With PBEsol+U in SIESTA 5.4.2, the band gaps were calculated for 18 crystals of space group P4/mmm. The results are listed in the table. Relaxation of the structures was done beforehand, with PBE. The mean atomic mass is not a result of the calculations. It follows from the formula. Whether each of these crystals can actually be made is not shown by such calculations. Some are known only on paper.

```
crystal     mean atomic mass (u)  band gap (eV)
Ba2SrSn3O9                  57.5          0.189
LiMg6CrO8                   20.8          0.294
SrCrO2                      42.9          0.766
CrPbO2                      72.8          0.904
Ba2TiSnO6                   53.7          1.414
LiMg6InO8                   24.7          2.044
Sr3ZrTi2O9                  39.6          2.058
BaSrTi2O6                   41.7          2.070
Ba2HfTiO6                   59.7          2.087
SrTi2PbO6                   48.7          2.192
CaTi2PbO6                   43.9          2.219
LiMg6GaO8                   21.9          2.295
NaLaTi2O6                   35.4          2.358
MnZnF4                      32.7          2.462
LiMg6AlO8                   19.2          3.398
NaLaHf2O6                   61.5          3.405
Ba2SrHf3O9                  69.4          3.457
MgMnF4                      25.9          3.687
```

In this table, no clear relation is seen between band gap and mean atomic mass.